Project table of films that contain zinc with electron affinity, minimum direct gap and ionisation energy

We ran revTPSS calculations in VASP on 7 films that contain zinc and collected their electron affinity, minimum direct gap and ionisation energy in the table below. The crystal structures were relaxed beforehand with PBEsol, not with the method used for these values.

| crystal | crystal structure | film | electron affinity (eV) | minimum direct gap (eV) | ionisation energy (eV) |
|---|---|---|---|---|---|
| ZnSn2O5(001) | Cmcm | 10.3 Å | 5.602 | 1.12 | 6.598 |
| Zn2SeO(110) | – | 8 Å, O at the surface | 4.694 | 0.68 | 5.375 |
| Zn5Se3O2(110) | – | 10 Å, O at the surface | 4.621 | 0.60 | 5.218 |
| Zn3Cd2Se2S3(11-20) | R3m | 8.0 Å | 3.812 | 2.22 | 6.031 |
| Zn2TeS(11-20) | R3m | 6.1 Å | 3.730 | 2.02 | 5.527 |
| ZnSe(110) | – | 10 Å, Se at the surface | 3.648 | 2.06 | 5.704 |
| ZnS(11-20) | wurtzite | 11.3 Å | 3.344 | 2.81 | 6.156 |

Crystals with a larger minimum direct gap tend to have a smaller electron affinity, though this is a tendency and not a strict rule. For ZnSn2O5(001) and Zn5Se3O2(110) the rule breaks down. The minimum direct gap is 1.12 eV for ZnSn2O5(001) and 0.60 eV for Zn5Se3O2(110), while the electron affinity is 5.602 eV for ZnSn2O5(001) and 4.621 eV for Zn5Se3O2(110), so the electron affinity of ZnSn2O5(001) is larger.